Table of density of states near the Fermi level and surface energy for films that contain niobium

The following data cover 11 films that contain niobium. Their density of states near the Fermi level and surface energy were calculated with PBEsol, using GPAW.

<table>
<tr><th>crystal</th><th>crystal structure</th><th>film</th><th>DOS within 0.2 eV of the Fermi level (states/eV per atom)</th><th>surface energy (J/m²)</th></tr>
<tr><td>TiNb(110)</td><td>I4_1/amd</td><td>4.6 Å</td><td>1.408</td><td>2.048</td></tr>
<tr><td>NbNi3(100)</td><td>Pmmn</td><td>8.4 Å</td><td>0.710</td><td>2.494</td></tr>
<tr><td>TiNbSi4(100)</td><td>Amm2</td><td>5.3 Å</td><td>0.663</td><td>2.180</td></tr>
<tr><td>NbAl(010)</td><td>Cmmm</td><td>12.9 Å</td><td>0.551</td><td>1.924</td></tr>
<tr><td>Nb2CN(10-10)</td><td>R-3m</td><td>5.4 Å</td><td>0.464</td><td>2.941</td></tr>
<tr><td>ZrNbCN(110)</td><td>P4/mmm</td><td>4.5 Å</td><td>0.435</td><td>1.741</td></tr>
<tr><td>TiNbCN(110)</td><td>P4/mmm</td><td>4.3 Å</td><td>0.407</td><td>1.695</td></tr>
<tr><td>HfTi2Nb3C6(100)</td><td>C2/m</td><td>13.3 Å</td><td>0.362</td><td>1.875</td></tr>
<tr><td>NbC(001)</td><td>rock salt</td><td>4.4 Å</td><td>0.351</td><td>1.828</td></tr>
<tr><td>TaNb3O8(100)</td><td>Cmmm</td><td>10.4 Å</td><td>0.350</td><td>1.107</td></tr>
<tr><td>NbSi2B(11-20)</td><td>R3m</td><td>6.2 Å</td><td>0.283</td><td>1.467</td></tr>
</table>

At 1.408 states/eV per atom, the density of states near the Fermi level of TiNb(110) is the highest in the table. The density of states near the Fermi level of NbSi2B(11-20), at 0.283 states/eV per atom, is the lowest. Crystals with a higher surface energy tend to have a higher density of states near the Fermi level as well. Compare Nb2CN(10-10) with TiNb(110): the surface energy is 2.941 J/m² for Nb2CN(10-10) and 2.048 J/m² for TiNb(110), so higher for Nb2CN(10-10), whereas the density of states near the Fermi level of Nb2CN(10-10), 0.464 states/eV per atom, is lower than that of TiNb(110), 1.408 states/eV per atom. HfTi2Nb3C6(100) and ZrNbCN(110) likewise break the trend. The surface energy of HfTi2Nb3C6(100) is higher, at 1.875 J/m² compared with 1.741 J/m², whereas its density of states near the Fermi level is lower: 0.362 states/eV per atom against 0.435 states/eV per atom for ZrNbCN(110).